The band gap and ionisation energy shown for the following 9 films with (100) faces were obtained by calculation, with PW91 as the method and SIESTA as the code. These calculations start from structures that had already been relaxed with PBEsol.

```
crystal        crystal structure    film  band gap (eV)  ionisation energy (eV)
K4IrO4(100)                 I4/m   7.8 Å          0.324                     1.3
CsRbSe(100)               P4/nmm   8.6 Å          1.696                     2.7
YSc2InN4(100)              I-4m2   9.3 Å          1.016                     3.5
Sc3Ga2N5(100)               C2/m  18.0 Å          0.900                     4.1
MgGeN2(100)               Pna2_1   8.3 Å          1.379                     4.6
AlIn2N3(100)              Cmc2_1  15.3 Å          0.971                     5.1
MgZnO2(100)               Pmn2_1   9.8 Å          2.275                     5.7
ZrO2(100)                 Pca2_1  10.5 Å          3.514                     7.2
HfSnO4(100)                 Cmmm   6.8 Å          1.771                     7.7
```

Crystals with a larger band gap tend to have a higher ionisation energy as well. For CsRbSe(100) and AlIn2N3(100), the relation is reversed. The band gap of CsRbSe(100) is larger (1.696 eV against 0.971 eV), but its ionisation energy is lower (2.7 eV against 5.1 eV). Among these crystals, HfSnO4(100) has the highest ionisation energy (7.7 eV) and K4IrO4(100) the lowest (1.3 eV).